# Table of mean nearest-neighbour distance, maximum zone-centre phonon frequency without LO shift and formation energy, crystals that contain nitrogen

Calculated values (PET-OMAD-S, UPET) of the mean nearest-neighbour distance, maximum zone-centre phonon frequency without LO shift and formation energy are tabulated for 8 crystals that contain nitrogen.

```
crystal    structure  mean nearest-neighbour distance (Å)  max. phonon at Γ, no LO shift (cm⁻¹)  formation energy (eV/atom)
Hf3Ta2N5        C2/m                               2.1995                                584.79                       -1.61
Y3Sc2InN6       P3m1                               2.3342                                596.23                       -1.57
Nb5MoN6         Amm2                               2.1757                                655.80                       -1.18
TaNbCN          Amm2                               2.1717                                657.39                       -0.93
LiCSN            R3m                               1.4790                               2178.48                       -0.34
Al4SbP2N        Pmm2                               2.1820                                614.82                       -0.50
Ti2NbCN2        Amm2                               2.1196                                663.33                       -1.46
ZrHfN2        P4/mmm                               2.2613                                523.98                       -1.96
```

The largest mean nearest-neighbour distance in the table is found for Y3Sc2InN6 (2.3342 Å), the smallest for LiCSN (1.4790 Å). Where the mean nearest-neighbour distance is larger, the maximum zone-centre phonon frequency without LO shift is mostly lower. An exception is Y3Sc2InN6: its mean nearest-neighbour distance is larger than that of Hf3Ta2N5 (2.3342 Å against 2.1995 Å), yet its maximum zone-centre phonon frequency without LO shift is higher (596.23 cm⁻¹ against 584.79 cm⁻¹).

These results do not establish that every crystal listed can be made. Some have been described only on paper.